Results for films with (001) faces: mean nearest-neighbour distance and work function

The table below contains 14 films with (001) faces, together with their mean nearest-neighbour distance and work function as calculated in GPAW with PBEsol.

| crystal | crystal structure | film | mean nearest-neighbour distance (Å) | work function (eV) |
|---|---|---|---|---|
| VO2(001) | P4_2/mnm | 7.0 Å | 1.825 | 4.78 |
| NbC(001) | – | 9 Å, Nb at the surface | 2.127 | 3.64 |
| NiSeS(001) | P2_1/c | 8.6 Å | 2.266 | 4.85 |
| Fe(001) | fcc | 7.3 Å | 2.389 | 4.91 |
| CoNi2CuIr(001) | – | 12 Å, Ir at the surface | 2.442 | 5.48 |
| Re2Te3S(001) | – | 13 Å, S at the surface | 2.503 | 4.97 |
| MoGe2(001) | Pnma | 4.3 Å | 2.522 | 4.12 |
| Zn3CdPt2(001) | – | 7 Å, Cd at the surface | 2.528 | 4.26 |
| Cu2Pt(001) | P2_1/m | 12.8 Å | 2.556 | 5.30 |
| Ta2W5Si5Ge3(001) | – | 12 Å, Ta at the surface | 2.573 | 4.32 |
| NbSeBr(001) | F-43m | 15.5 Å | 2.575 | 4.37 |
| Ir(001) | fcc | 3.8 Å | 2.577 | 5.83 |
| HfGe2(001) | Cmcm | 3.8 Å | 2.621 | 4.44 |
| CaAg(001) | – | 14 Å, Ag at the surface | 2.947 | 3.12 |

The largest mean nearest-neighbour distance in the table belongs to CaAg(001), at 2.947 Å, and the smallest to VO2(001), at 1.825 Å. Within this table, the work function and the mean nearest-neighbour distance appear to be unrelated.